Elastic constant C33, elastic constant C11, entropy at 298 K and band gap of crystals of two elements

This table contains calculated values of elastic constant C33, elastic constant C11, entropy at 298 K and band gap for 6 crystals of two elements. All calculations were done in VASP using PBEsol.

```
crystal  structure  C33 (GPa)  C11 (GPa)  entropy at 298 K (J/(K·mol of atoms))  band gap (eV)
Au2Sn       I4/mmm        202        116                                  52.18            0.0
Hg2Pd       P4/mmm        166        140                                  49.92            0.0
CaGe2    CdI2 type         67        107                                  36.11            0.0
Li3Sb     P6_3/mmc         76         77                                  27.77            0.4
GaP       wurtzite        188        161                                  26.43            1.3
MgSe      wurtzite         68         69                                  33.42            2.5
```

A higher entropy at 298 K usually goes together with a smaller band gap in this table. The trend is broken by MgSe and Li3Sb. With 33.42 J/(K·mol of atoms), MgSe has a higher entropy at 298 K than Li3Sb with 27.77 J/(K·mol of atoms), but the band gap of MgSe (2.5 eV) is larger than that of Li3Sb (0.4 eV).